The band gaps of crystals of two elements from calculations

Below, the table shows the band gaps of 9 crystals of two elements, as we calculate them with PBEsol+D3(BJ) in Quantum ESPRESSO 7.5. Before these calculations, we relax the crystal structures with PBE. The mean atomic mass does not come from the calculations. It follows directly from the chemical formula.

```json
[
  {"crystal": "BaBr2", "structure": "Pnma", "band gap (eV)": 4.30, "mean atomic mass (u)": 99},
  {"crystal": "SiO2", "structure": "P3_121", "band gap (eV)": 5.50, "mean atomic mass (u)": 20},
  {"crystal": "GaP", "structure": "zinc blende", "band gap (eV)": 1.49, "mean atomic mass (u)": 50},
  {"crystal": "SiO2", "structure": "P3_221", "band gap (eV)": 5.50, "mean atomic mass (u)": 20},
  {"crystal": "SiO2", "structure": "P4_12_12", "band gap (eV)": 5.41, "mean atomic mass (u)": 20},
  {"crystal": "MgS", "structure": "P6_3mc", "band gap (eV)": 3.22, "mean atomic mass (u)": 28},
  {"crystal": "ZnS", "structure": "R3m", "band gap (eV)": 1.90, "mean atomic mass (u)": 49},
  {"crystal": "Al2Sn", "structure": "Immm", "band gap (eV)": 0.00, "mean atomic mass (u)": 58},
  {"crystal": "Si3N4", "structure": "P6_3/m", "band gap (eV)": 4.11, "mean atomic mass (u)": 20}
]
```

The band gap and the mean atomic mass mostly move in opposite directions: a larger band gap usually comes with a lower mean atomic mass. BaBr2 does not follow this trend. Its band gap is larger than that of ZnS (4.30 eV against 1.90 eV), but its mean atomic mass is higher (99 u against 49 u). If we split the table, the 3 crystals that contain oxygen reach a mean band gap of 5.47 eV, and the rest reach 2.50 eV.